Calculated change in volume per atom, gap between filled and empty levels and distance to the site's neighbours for sodium-doped crystals

We now look at 10 sodium-doped crystals. Their change in volume per atom, gap between filled and empty levels and distance to the site's neighbours, as given below, come from PBE calculations carried out in Quantum ESPRESSO 7.5.

```
crystal    crystal structure                      defect  change in volume (%)  gap between filled and empty levels (eV)  mean distance to neighbours (Å)
Sr2LiCoN2           P4_2/mnm  Na-doped, cell of 24 atoms                 2.818                                     0.395                             2.22
LiAlO2              P4_12_12  Na-doped, cell of 32 atoms                 2.906                                     4.438                             2.22
LiHF2                   R-3m  Na-doped, cell of 64 atoms                 2.597                                     7.906                             2.25
LiNbO3                   R-3  Na-doped, cell of 40 atoms                 2.212                                     3.966                             2.33
ZnCO3                   R-3c  Na-doped, cell of 40 atoms                 2.584                                     0.000                             2.33
Li2TaNbO6                 R3  Na-doped, cell of 40 atoms                 2.204                                     3.436                             2.34
SrTiO3      cubic perovskite  Na-doped, cell of 40 atoms                -0.381                                     0.000                             2.81
K2CaC2O6                R-3m  Na-doped, cell of 44 atoms                -0.299                                     4.181                             2.94
SrS                rock salt  Na-doped, cell of 32 atoms                -0.442                                     0.000                             3.06
Pb3TeSe2                C2/m  Na-doped, cell of 30 atoms                -1.527                                     0.000                             3.15
```

Averaged over the 5 crystals that contain lithium, the distance to the site's neighbours is 2.27 Å, compared with 2.86 Å for the remaining crystals. Crystals with a larger change in volume per atom mostly have a smaller distance to the site's neighbours, although this is a tendency rather than a strict rule. Compare Na-doped K2CaC2O6 with Na-doped SrTiO3. Although the change in volume per atom of Na-doped K2CaC2O6 (-0.299 %) is larger than that of Na-doped SrTiO3 (-0.381 %), the distance to the site's neighbours of Na-doped K2CaC2O6 (2.94 Å) is larger than that of Na-doped SrTiO3 (2.81 Å).